**Crystals of two elements: band gaps**

The table covers 20 crystals of two elements. Their band gaps were not measured but calculated, using mBJ as implemented in VASP 6.6.1. The crystal structures had been relaxed with r2SCAN before these calculations. Unlike the other columns, the mean atomic mass came directly from the formula of each crystal.

| crystal | structure | mean atomic mass (u) | band gap (eV) |
|---|---|---|---|
| PbSe | NiAs type | 143.1 | 0.41 |
| PbS | P6_3/mmc | 119.6 | 2.14 |
| Cs3As | Fm-3m | 118.4 | 1.41 |
| Pb3O4 | Pbam | 97.9 | 1.74 |
| Cd3As2 | P4_2/nmc | 97.4 | 0.21 |
| ZnTe | wurtzite | 96.5 | 2.48 |
| ZnTe | zinc blende | 96.5 | 2.46 |
| BaSe3 | P-42_1m | 93.6 | 1.63 |
| Ag2S | Cmcm | 82.6 | 1.85 |
| CdS | wurtzite | 72.2 | 2.69 |
| InO | I4/mmm | 65.4 | 1.90 |
| In2O3 | Pbcn | 55.5 | 2.90 |
| FeSi | P2_13 | 42.0 | 0.37 |
| Ga2O3 | Pbcn | 37.5 | 4.53 |
| MoO3 | P4/nmm | 36.0 | 0.51 |
| SiC | R3m | 20.0 | 2.91 |
| Si3N4 | P6_3/m | 20.0 | 5.81 |
| NaN3 | C2/m | 16.3 | 5.41 |
| NaN3 | R-3m | 16.3 | 5.39 |
| LiN3 | C2/m | 12.2 | 4.62 |

The band gap was largest for Si3N4 and smallest for Cd3As2, with values of 5.81 eV and 0.21 eV. Where the mean atomic mass was higher, the band gap was mostly smaller. Not every pair followed it. PbS had a higher mean atomic mass than FeSi (119.6 u against 42.0 u), but a band gap of 2.14 eV, which was larger than the 0.37 eV of FeSi. A close match in mean atomic mass (97.4 u for Cd3As2, 96.5 u for ZnTe (zinc blende)) did not carry over to the band gap, which was 0.21 eV and 2.46 eV respectively. The 4 crystals that contain nitrogen had a mean band gap of 5.31 eV, the others one of 1.88 eV.